I ran WC calculations in Quantum ESPRESSO 7.5 for 7 crystals of space group Pmn2_1, and the table collects their densities of states near the Fermi level. All structures come from an earlier relaxation with PBE. The mean atomic mass is not a calculated result. It follows from the formula.

```
crystal,mean atomic mass (u),DOS within 0.2 eV of the Fermi level (states/eV per atom)
CoNiB2,34.81,0.47
CoPtB2,68.91,0.41
MnCoB2,33.87,0.51
TiPtSi2,74.78,0.38
NiPt2Ge,130.37,0.75
Pt2SiGe,122.72,0.25
Ni2PI,68.81,0.60
```

Density of states near the Fermi level does not follow mean atomic mass in any obvious way in these data. The highest density of states near the Fermi level in the table belongs to NiPt2Ge (0.75 states/eV per atom), the lowest to Pt2SiGe (0.25 states/eV per atom). The 3 crystals that contain nickel have a mean density of states near the Fermi level of 0.61 states/eV per atom. The others average 0.39 states/eV per atom.